## Calculated surface energy and ionisation energy for a set of films that contain nitrogen

For each of 11 films that contain nitrogen, we calculated the surface energy and ionisation energy with PBE, using CP2K.

```
crystal        crystal structure    film  surface energy (J/m²)  ionisation energy (eV)
BN(110)              zinc blende   6.4 Å                   2.88                   6.598
Si3N4(0001)               P6_3/m   5.9 Å                   2.58                   6.356
Sc3AlN4(010)                C2/m   6.2 Å                   2.37                   3.582
HfMoN2(11-20)              P-6m2   4.4 Å                   2.24                   3.476
ScInN2(11-20)               R-3m   9.9 Å                   1.88                   4.256
SiGeN2O(100)                P2_1  19.3 Å                   1.57                   6.935
Ge2N2O(010)               Cmc2_1   5.8 Å                   1.45                   6.346
ScN(001)               rock salt  11.2 Å                   1.18                   3.606
YSc4N5(001)                 I4/m   9.2 Å                   1.07                   3.433
Y2Sc3N5(110)              I4/mmm   9.4 Å                   0.94                   3.256
YScN2(110)                P4/mmm  11.8 Å                   0.90                   3.189
```

YScN2(110) and BN(110) mark the lower and upper limits of the surface energy, with 0.90 J/m² and 2.88 J/m² respectively. Sorting the table by ionisation energy shows the surface energy mostly increasing along with it. SiGeN2O(100) goes against the trend when set beside Sc3AlN4(010). Its ionisation energy is higher, 6.935 eV against 3.582 eV, while its surface energy is lower, 1.57 J/m² against 2.37 J/m². Among the crystals that contain yttrium, 3 in number, the mean surface energy is 0.97 J/m², against 2.02 J/m² among the others. HfMoN2(11-20) and YSc4N5(001) have nearly the same ionisation energy (3.476 eV and 3.433 eV), but their surface energy differs clearly: 2.24 J/m² against 1.07 J/m².